## Density of states near the Fermi level and defect formation energy in a set of point defects in crystals that contain niobium

For 9 point defects in crystals that contain niobium, the density of states near the Fermi level and defect formation energy were calculated with r2SCAN, using GPAW 26.7.0, and the results are collected in the following table.

```
crystal,crystal structure,defect,DOS within 0.4 eV of the Fermi level (states/eV per atom),defect formation energy (eV)
Ti3NbAl2C2,P3m1,"Ti vacancy (site 2 of 3), cell of 31 atoms",0.54,5.88
TaNbC2,P2/m,"Ta vacancy (site 1 of 2), cell of 23 atoms",0.29,4.48
TiTaNbAl9,Fmm2,"Al vacancy (next to 8 Al, 2 Ta and 2 Ti), cell of 35 atoms",0.36,2.79
Nb2PdSe3S3,–,"Se vacancy (site 1 of 3), sheet, cell of 26 atoms",0.34,2.32
Nb3Te4,P6_3/m,"Te vacancy (6-fold site), cell of 27 atoms",0.40,1.90
TiTa2NbAl12,Pmmm,"Ta-on-Al antisite (site 2 of 6), cell of 32 atoms",0.27,1.02
TaNbVC3,P3m1,"Ta-on-Nb antisite, cell of 24 atoms",0.38,-0.14
NbC,rock salt,"C vacancy, cell of 31 atoms",0.37,-1.02
ZrNbCN,R3m,"Zr-on-Nb antisite, cell of 28 atoms",0.30,-1.12
```

The density of states near the Fermi level is highest for the Ti vacancy in Ti3NbAl2C2, at 0.54 states/eV per atom, and lowest for the Ta-on-Al antisite in TiTa2NbAl12, at 0.27 states/eV per atom. For this set, the defect formation energy and the density of states near the Fermi level appear to be unrelated. Only neutral defects are treated, and the exchange of atoms is taken with respect to the pure elements.